I calculated the minimum direct gaps of 11 crystals of space group C2 that contain nitrogen with HSE06@PBE in GPAW. The results are in the table. Before these calculations, the structures were relaxed with PBEsol, a different method. Unlike the other columns, the mean atomic mass follows directly from the formula.

```
crystal      minimum direct gap (eV)  mean atomic mass (u)
HfSi2Ge3N8                     3.228                 40.33
ZrSi3Ge2N8                     3.243                 30.91
ZrSi2Ge3N8                     3.127                 34.10
Ga4N3F3                        2.678                 37.79
AlBN2                          4.032                 16.45
HfSi3Ge2N8                     3.365                 37.15
Zr3Si3N8                       2.851                 33.57
NaLi2AgH8N4                    4.117                 13.05
Si2Ge3SnN8                     3.476                 36.06
Al2B3N5                        5.189                 15.64
GaAlN2                         3.427                 31.18
```

- The minimum direct gap ranges from 2.678 eV for Ga4N3F3 to 5.189 eV for Al2B3N5.
- In most cases, the crystal with the larger minimum direct gap has the lower mean atomic mass.
- HfSi3Ge2N8 and Zr3Si3N8 go against this. The minimum direct gap of HfSi3Ge2N8 is larger (3.365 eV against 2.851 eV), but its mean atomic mass is higher (37.15 u against 33.57 u).